# Density and effective electron mass for a set of crystals that contain zinc

This entry records calculated density and effective electron mass for 18 crystals that contain zinc. All values were obtained with PBEsol as implemented in VASP.

<table>
<tr><th>crystal</th><th>structure</th><th>density (g/cm³)</th><th>electron mass (mₑ)</th></tr>
<tr><td>Mg4ZnO5</td><td>C2/m</td><td>4.3</td><td>0.321</td></tr>
<tr><td>CsZnP</td><td>P-6m2</td><td>4.6</td><td>0.170</td></tr>
<tr><td>MgZnTe2</td><td>Cm</td><td>4.7</td><td>0.134</td></tr>
<tr><td>Mg2Zn2CdO5</td><td>Cm</td><td>4.9</td><td>0.211</td></tr>
<tr><td>Zn4SiGeO8</td><td>I-4</td><td>5.0</td><td>0.287</td></tr>
<tr><td>Zn4Be2Te2Se3S</td><td>Cm</td><td>5.1</td><td>0.167</td></tr>
<tr><td>Zn6TeSe3S2</td><td>Pm</td><td>5.1</td><td>0.110</td></tr>
<tr><td>Zn2TeS</td><td>P-4m2</td><td>5.2</td><td>0.122</td></tr>
<tr><td>Mg6Zn2Te7Se</td><td>Imm2</td><td>5.2</td><td>0.267</td></tr>
<tr><td>Zn3CdHgS5</td><td>R3m</td><td>5.2</td><td>0.117</td></tr>
<tr><td>Zn2Cd2Se3S</td><td>Pm</td><td>5.3</td><td>0.087</td></tr>
<tr><td>Zn8TeSe7</td><td>R3m</td><td>5.4</td><td>0.083</td></tr>
<tr><td>Zn4TeSe3</td><td>Cm</td><td>5.5</td><td>0.091</td></tr>
<tr><td>ZnTl3Cl5</td><td>I4/mcm</td><td>5.9</td><td>0.745</td></tr>
<tr><td>Zn4PbTe4Se</td><td>R3m</td><td>5.9</td><td>0.625</td></tr>
<tr><td>MgZn3Hg2Se6</td><td>Cc</td><td>6.1</td><td>0.055</td></tr>
<tr><td>Zn3TeO6</td><td>R3</td><td>6.5</td><td>0.219</td></tr>
<tr><td>ZnIn2O4</td><td>Pnma</td><td>6.6</td><td>0.224</td></tr>
</table>

Of the crystals in the table, ZnIn2O4 has the highest density (6.6 g/cm³) and Mg4ZnO5 the lowest (4.3 g/cm³). The table does not suggest any clear connection between the effective electron mass and the density.